### Calculated densities of states near the Fermi level of crystals that contain tin

The 8 crystals that contain tin in the table are listed with their densities of states near the Fermi level. These were obtained from calculations with LDA in SIESTA 5.4.2. The geometries come from an earlier relaxation with rev-vdW-DF2. The column of mean atomic mass is derived from the formula and is not a result of the calculations.

```
crystal             mean atomic mass (u)  DOS within 0.2 eV of the Fermi level (states/eV per atom)
GeSn4C3 (P3m1)                      72.9                                                       0.23
ZrSi2SnC2 (P3m1)                    48.4                                                       0.35
WSnSeS3 (P3m1)                      79.6                                                       0.21
Si3SnC2 (P3m1)                      37.8                                                       0.27
WSnSe4 (P2/m)                      103.1                                                       0.39
WSn2Se4S2 (P3m1)                    89.0                                                       0.22
Zr2Si3Sn2C3 (P3m1)                  54.0                                                       0.53
TaSi4SnC4 (R3m)                     46.0                                                       0.35
```

Sorting by the density of states near the Fermi level does not give any clear pattern in the mean atomic mass. The density of states near the Fermi level ranges from 0.21 states/eV per atom for WSnSeS3 to 0.53 states/eV per atom for Zr2Si3Sn2C3.